The table holds 9 crystals of space group Pmm2 that contain ruthenium. It lists their lattice parameter a, density of states near the Fermi level and formation energy. VASP was used to compute these with LDA. Unlike the other values, the mean atomic mass is not computed. It comes from the formula alone.

```
crystal     a (Å)  mean atomic mass (u)  DOS within 0.2 eV of the Fermi level (states/eV per atom)  formation energy (eV/atom)
ZrRuPb2O6  3.9939                  70.3                                                        0.4                       -2.03
Ru2AsTe    3.0365                 101.2                                                        0.5                        0.09
Ru2AsS     2.8593                  77.3                                                        0.5                       -0.09
RuWN2      2.7824                  78.2                                                        0.5                       -0.10
Ru2AsSe    2.9745                  89.0                                                        0.6                        0.08
Zn2PdRu    2.6539                  84.6                                                        0.7                       -0.11
IrRu3      2.6872                 123.9                                                        0.8                       -0.04
PtRu3      2.7036                 124.6                                                        1.0                        0.05
CoRu3      2.6383                  90.5                                                        1.0                        0.05
```

The largest lattice parameter a belongs to ZrRuPb2O6, with 3.9939 Å. The smallest belongs to CoRu3, with 2.6383 Å. Crystals with a higher density of states near the Fermi level mostly have a smaller lattice parameter a. This is a tendency, not a strict rule. An exception: Ru2AsSe has a density of states near the Fermi level of 0.6 states/eV per atom, above the 0.5 states/eV per atom of RuWN2. Its lattice parameter a, 2.9745 Å, is larger than the 2.7824 Å of RuWN2. PtRu3 and Zn2PdRu likewise go against the tendency. The density of states near the Fermi level of PtRu3 (1.0 states/eV per atom) is higher than that of Zn2PdRu (0.7 states/eV per atom). Even so, the lattice parameter a of PtRu3 (2.7036 Å) is larger than that of Zn2PdRu (2.6539 Å). The series Ru2AsS 2.8593 Å, Ru2AsSe 2.9745 Å, Ru2AsTe 3.0365 Å replaces one element by the next in its group. Each step raises the lattice parameter a.